## Worked example: volume per atom, formation energy and density of states near the Fermi level of crystals that contain zirconium

Consider the 8 crystals that contain zirconium in the table below, whose volume per atom, formation energy and density of states near the Fermi level have been obtained from PBEsol calculations run in VASP 6.6.1. Only the mean atomic mass does not stem from the calculations, since the formula already determines it.

| crystal | structure | volume per atom (Å³) | formation energy (eV/atom) | mean atomic mass (u) | DOS within 0.2 eV of the Fermi level (states/eV per atom) |
|---|---|---|---|---|---|
| SrMgZrVO6 | F-43m | 12.20 | −2.76 | 35 | 0.280 |
| NaZrAl4 | Pm | 18.97 | 0.00 | 37 | 0.507 |
| ZrTiC2 | C2/m | 11.38 | −0.85 | 41 | 0.154 |
| Zr2Ti2CN3 | R3m | 10.77 | −1.67 | 42 | 0.341 |
| ZrTi3Si2Ge2 | Pmm2 | 15.83 | −0.56 | 55 | 0.475 |
| Zr2CuAgSi4 | P-4m2 | 15.83 | −0.52 | 58 | 0.396 |
| ZrWN2 | P4/mmm | 10.82 | −0.95 | 76 | 0.508 |
| ZrTiWC | P-6m2 | 14.56 | −0.22 | 84 | 0.832 |

The volume per atom ranges from 10.77 Å³ for Zr2Ti2CN3 up to 18.97 Å³ for NaZrAl4. The volume per atom and the formation energy tend to rise together: where the volume per atom is larger, the formation energy is usually higher too. A case that runs against it is SrMgZrVO6, whose volume per atom of 12.20 Å³ exceeds the 10.82 Å³ of ZrWN2, while its formation energy of −2.76 eV/atom is lower than the value for ZrWN2, −0.95 eV/atom.

These results say nothing about whether each crystal can be made in practice, and a few of them exist so far only on paper.